Values of density and mean nearest-neighbour distance for 9 crystals that contain nickel are given below. They were calculated with UPET at the PET-OMat-S level. The mean atomic mass is not a calculated result. It follows from the formula.

| crystal | density (g/cm³) | mean atomic mass (u) | mean nearest-neighbour distance (Å) |
|---|---|---|---|
| Ni3Pt (C2/c) | 12.68 | 93 | 2.511 |
| ScNi5 (P6/mmm) | 7.33 | 56 | 2.439 |
| TiNiSi (Pnma) | 5.65 | 45 | 2.398 |
| BaNi2P2 (I4/mmm) | 5.65 | 63 | 2.472 |
| In2CoNiBi2 (R3m) | 9.59 | 128 | 2.707 |
| NiPd2Pt5Si8 (Pm) | 10.26 | 92 | 2.415 |
| Ni3Se4 (C2/m) | 6.96 | 70 | 2.422 |
| NiSi (zinc blende) | 4.25 | 43 | 2.225 |
| Ni2BC (P-1) | 6.77 | 35 | 1.791 |

A higher mean atomic mass tends to go with a larger mean nearest-neighbour distance. This is a tendency, not a strict rule. Compare NiPd2Pt5Si8 with ScNi5. The mean atomic mass is 92 u for NiPd2Pt5Si8 and 56 u for ScNi5. The mean nearest-neighbour distance is 2.415 Å for NiPd2Pt5Si8 and 2.439 Å for ScNi5, so NiPd2Pt5Si8 has the smaller mean nearest-neighbour distance despite its higher mean atomic mass. Of all crystals listed, In2CoNiBi2 has the largest mean nearest-neighbour distance (2.707 Å) and Ni2BC the smallest (1.791 Å).